### Summary of maximum shift of a host atom and outward shift of the neighbours for point defects in crystals that contain gallium

This table holds calculated maximum shift of a host atom and outward shift of the neighbours for 11 point defects in crystals that contain gallium, obtained with SevenNet-0+D3(BJ) in SevenNet.

| crystal | crystal structure | defect | max. shift of a host atom (Å) | mean outward shift of neighbours (Å) |
|---|---|---|---|---|
| Ga3In2P3S3 | Pmm2 | Ga vacancy (next to 3 P and 1 S), cell of 32 atoms | 0.96 | -0.44 |
| Ga3AsN2 | Cmc2_1 | As vacancy, cell of 35 atoms | 0.72 | -0.36 |
| Ga2NiS4 | – | Ga vacancy, sheet, cell of 27 atoms | 0.44 | -0.29 |
| Al2GaSb3 | P3m1 | Al vacancy (site 1 of 2), cell of 23 atoms | 0.36 | -0.28 |
| Ga5InAs6 | Cm | Ga vacancy (site 4 of 5), cell of 23 atoms | 0.36 | -0.30 |
| Al2GaIn2N5 | R3m | Al-on-In antisite (site 1 of 2), cell of 30 atoms | 0.23 | -0.20 |
| Sr6AlGaN6 | P-6 | N vacancy (next to 1 Ga), cell of 27 atoms | 0.22 | -0.07 |
| Ga2In2SeS3 | P3m1 | Ga-on-In antisite (next to 1 In and 3 Se), +1.5% biaxial strain in the (0001) plane, cell of 32 atoms | 0.16 | -0.14 |
| BaGaGeH | Cm | H vacancy, +4.5% biaxial strain in the (11-20) plane, cell of 31 atoms | 0.08 | -0.06 |
| AlGaCu2O4 | C2/m | Cu vacancy, +2.4% biaxial strain in the (10-10) plane, cell of 31 atoms | 0.08 | 0.08 |
| Ga2SeS | P3m1 | Se-on-S antisite (site 2 of 4), cell of 48 atoms | 0.05 | 0.04 |

Crystals with a larger maximum shift of a host atom mostly had a smaller outward shift of the neighbours. The Ga vacancy in Ga2NiS4 and the Ga vacancy in Ga5InAs6 went against this. The Ga vacancy in Ga2NiS4 had the larger maximum shift of a host atom, 0.44 Å against 0.36 Å, but its outward shift of the neighbours, -0.29 Å, was larger than the -0.30 Å of the Ga vacancy in Ga5InAs6.